**Point defects in crystals that contain sulfur: calculated gap between filled and empty levels and outward shift of the neighbours**

Calculations with PBEsol in VASP 6.6.1 yielded the gap between filled and empty levels and outward shift of the neighbours of 10 point defects in crystals that contain sulfur, which are listed below.

<table>
<tr><th>crystal</th><th>crystal structure</th><th>defect</th><th>gap between filled and empty levels (eV)</th><th>mean outward shift of neighbours (Å)</th></tr>
<tr><td>ZnS</td><td>R3m</td><td>S vacancy (site 3 of 5), cell of 29 atoms</td><td>2.10</td><td>−0.265</td></tr>
<tr><td>Mg6TeSe3S2</td><td>P3m1</td><td>Se vacancy (site 3 of 3), cell of 47 atoms</td><td>1.38</td><td>−0.249</td></tr>
<tr><td>Zn2Hg2Te3S</td><td>Pm</td><td>S-on-Te antisite (site 2 of 3), cell of 32 atoms</td><td>0.00</td><td>−0.213</td></tr>
<tr><td>NbCu3S4</td><td>P-43m</td><td>Nb vacancy, cell of 31 atoms</td><td>0.00</td><td>−0.143</td></tr>
<tr><td>PbSnS2</td><td>Pmmm</td><td>S vacancy (next to 6 Sn), cell of 23 atoms</td><td>0.00</td><td>−0.072</td></tr>
<tr><td>FeRuS4</td><td>P2/m</td><td>Fe-on-Ru antisite, +1.5% biaxial strain in the (010) plane, cell of 24 atoms</td><td>0.64</td><td>−0.062</td></tr>
<tr><td>CdHgSeS</td><td>R3m</td><td>Hg-on-Se antisite, −3% biaxial strain in the (0001) plane, cell of 28 atoms</td><td>0.00</td><td>−0.039</td></tr>
<tr><td>Sn4Se3S5</td><td>Cm</td><td>S vacancy (site 1 of 4), cell of 23 atoms</td><td>0.00</td><td>0.072</td></tr>
<tr><td>MgZn3HgS5</td><td>R3m</td><td>Mg-on-Zn antisite (site 2 of 3), cell of 30 atoms</td><td>1.03</td><td>0.089</td></tr>
<tr><td>Mg2SeS</td><td>Cm</td><td>Se-on-S antisite (site 1 of 3), cell of 36 atoms</td><td>2.78</td><td>0.094</td></tr>
</table>

We find no systematic dependence of the gap between filled and empty levels on the outward shift of the neighbours among these crystals. The outward shift of the neighbours ranges from −0.265 Å for the S vacancy in ZnS to 0.094 Å for the Se-on-S antisite in Mg2SeS.